# Crystals with the Heusler structure that contain palladium: lattice parameter a, formation energy and density

Calculated lattice parameter a, formation energy and density of 7 crystals with the Heusler structure that contain palladium. Method PBE, program Quantum ESPRESSO.

```
crystal	a (Å)	formation energy (eV/atom)	density (g/cm³)
LiAl2Pd	6.105	-0.630	4.88
LiPd2Ge	6.080	-0.593	8.64
LiIn2Pd	6.635	-0.454	7.80
Hf2CoPd	6.489	-0.446	12.70
LiCuPd2	6.006	-0.296	8.69
AuPd2Ge	6.380	-0.215	12.34
Ni2PdSn	6.105	-0.208	10.00
```

Density and formation energy tend to rise together in this table. Hf2CoPd and Ni2PdSn go against this. Hf2CoPd has the higher density (12.70 g/cm³ against 10.00 g/cm³) but a lower formation energy (-0.446 eV/atom against -0.208 eV/atom). Similar density, different formation energy: LiPd2Ge has 8.64 g/cm³ and -0.593 eV/atom, LiCuPd2 has 8.69 g/cm³ and -0.296 eV/atom.